# Calculated energy above the bulk and electron affinity of sheets that contain selenium

This table covers 13 sheets that contain selenium. For each crystal it gives the energy above the bulk and electron affinity. The values come from calculations with LDA, run in SIESTA.

```
crystal           form  energy above the bulk (J/m²)  electron affinity (eV)
HfSe2         3 layers                          0.31                     5.3
WMoSe4        3 layers                          0.30                     4.3
Zr2HfSe6      2 layers                          0.27                     5.5
MoSe2         4 layers                          0.32                     4.4
GeSnSe4   single layer                          0.32                     5.7
As2Se3        2 layers                          0.32                     5.0
Bi2Se3    single layer                          0.33                     5.4
PbSe          2 layers                          0.47                     3.6
GaSe          3 layers                          0.17                     4.2
Sb2Te2Se      2 layers                          0.43                     5.0
Sb4Te5Se      2 layers                          0.36                     4.7
Y2Se3         2 layers                          0.18                     5.0
WSe2          2 layers                          0.35                     4.0
```

The energy above the bulk does not follow the electron affinity in any clear way here. PbSe has the highest energy above the bulk in the table, at 0.47 J/m². GaSe has the lowest, at 0.17 J/m².